Listed here are 13 point defects in crystals that contain oxygen and their maximum atomic spin moment and maximum gap near the Fermi level, each value calculated by VASP 6.6.1 with rSCAN. Before these runs, each structure was relaxed with PBE.

```
crystal	crystal structure	defect	max. spin moment of an atom (μB)	max. gap near the Fermi level (eV)
Si3GeO8	Cmmm	Si vacancy (site 1 of 2), cell of 23 atoms	0.48	3.91
HfSi3O8	P2/m	12.5% N	0.55	0.58
HfSi2SnO8	Cmm2	Cl-doped, cell of 24 atoms	0.39	1.06
NbAlPb2O6	Pmm2	8.33% N	0.52	0.47
Zr3HfO8	Pmm2	Sb-doped, cell of 24 atoms	0.25	2.10
Na5ReO6	C2/m	Na vacancy (site 3 of 3), cell of 35 atoms	0.19	2.27
LuVO4	I4_1/a	H interstitial, cell of 25 atoms	0.94	2.16
Lu2TaNbSi4O16	P-4m2	Si vacancy (site 1 of 3), cell of 23 atoms	0.89	2.59
Zr3Hf2O10	I4/mmm	10% N	0.47	2.41
YTaO4	P2/c	Li interstitial, cell of 25 atoms	0.40	4.53
CaLaAlO4	I4mm	Ca vacancy, cell of 34 atoms	0.17	3.57
PbCO4	I4_1md	Pb vacancy, cell of 23 atoms	0.47	0.51
Cs2BiSbO4	C2	25% N	0.33	1.47
```

Maximum gap near the Fermi level is largest for the Li interstitial in YTaO4 (4.53 eV) and smallest for NbAlPb2O6 with 8.33% N (0.47 eV). Sorting by maximum gap near the Fermi level gives no clear trend in maximum atomic spin moment.